Calculations with PBEsol in GPAW 26.7.0 supplied the Fermi velocity, bulk modulus and elastic constant C11 for the 14 crystals that contain magnesium listed here. The mean atomic mass in the table is not a result of the calculations. It follows directly from the chemical formula.

| crystal | structure | mean Fermi velocity (×10⁵ m/s) | bulk modulus (GPa) | mean atomic mass (u) | C11 (GPa) |
|---|---|---|---|---|---|
| MgAu3 | Cu3Au type | 10.39 | 144 | 153.80 | 170.37 |
| MgAuSn | half-Heusler | 10.12 | 78 | 113.33 | 111.82 |
| MgPdBi | half-Heusler | 8.52 | 80 | 113.23 | 115.97 |
| Mg2Pt | antifluorite | 9.79 | 74 | 81.23 | 117.22 |
| LiMgBi | half-Heusler | 6.52 | 34 | 80.08 | 58.78 |
| Mg3Bi | Cu3Au type | 10.32 | 43 | 70.47 | 56.76 |
| MgCuSn | half-Heusler | 10.07 | 73 | 68.85 | 123.31 |
| MgNi2Sn | Heusler | 6.58 | 131 | 65.10 | 163.98 |
| LiMg2Pt | Heusler | 8.13 | 75 | 62.66 | 100.49 |
| Mg3Sn | Cu3Au type | 9.65 | 47 | 47.91 | 84.34 |
| Mg3In | Cu3Au type | 10.37 | 44 | 46.93 | 70.11 |
| KMg2Ga | F-43m | 6.04 | 24 | 39.36 | 32.20 |
| Li2MgCd | F-43m | 9.39 | 33 | 37.65 | 41.21 |
| MgB2 | P6/mmm | 8.49 | 153 | 15.31 | 438.47 |

There is a general tendency for the elastic constant C11 to be higher where the bulk modulus is higher. The trend fails for MgAuSn against MgCuSn: MgAuSn leads in bulk modulus (78 GPa against 73 GPa), but its elastic constant C11 is lower (111.82 GPa against 123.31 GPa). Of all the entries, MgB2 shows the highest bulk modulus and KMg2Ga the lowest: 153 GPa against 24 GPa.